In the table, 10 films with (110) faces are given with their surface energy, mean nearest-neighbour distance, density of states near the Fermi level and work function, which were obtained from PBE calculations in VASP 6.6.1.

| crystal | crystal structure | film | surface energy (J/m²) | mean nearest-neighbour distance (Å) | DOS within 0.2 eV of the Fermi level (states/eV per atom) | work function (eV) |
|---|---|---|---|---|---|---|
| HfC(110) | rock salt | 9.9 Å | 3.6 | 2.2266 | 0.31 | 3.5 |
| NiRu(110) | P4/mmm | 12.8 Å | 2.5 | 2.5438 | 1.58 | 4.9 |
| TaNb3(110) | Fm-3m | 11.7 Å | 2.2 | 2.7976 | 1.45 | 4.6 |
| CoNiSi2(110) | Pmc2_1 | 11.0 Å | 1.7 | 2.2543 | 0.49 | 4.5 |
| AlNi(110) | CsCl type | 10.2 Å | 1.6 | 2.4679 | 0.51 | 4.8 |
| HfNbC2(110) | P4/mmm | 9.1 Å | 1.5 | 2.2038 | 0.24 | 3.5 |
| FeN(110) | zinc blende | 9.0 Å | 1.4 | 1.7962 | 0.67 | 5.0 |
| AlNiCu(110) | half-Heusler | 7.9 Å | 1.2 | 2.3677 | 0.56 | 4.4 |
| Al6Co(110) | Immm | 11.3 Å | 0.9 | 2.6258 | 0.46 | 4.2 |
| MgIn(110) | P4/mmm | 14.0 Å | 0.6 | 3.1894 | 0.47 | 3.9 |

Crystals with a larger work function tend to have a higher density of states near the Fermi level as well. CoNiSi2(110) and AlNiCu(110) go against this. Although the work function of CoNiSi2(110) (4.5 eV) is larger than that of AlNiCu(110) (4.4 eV), a lower density of states near the Fermi level is obtained for CoNiSi2(110): 0.49 states/eV per atom against 0.56 states/eV per atom. Averaged over the 4 crystals that contain nickel, the work function is 4.7 eV. For the remaining crystals, the average is 4.1 eV.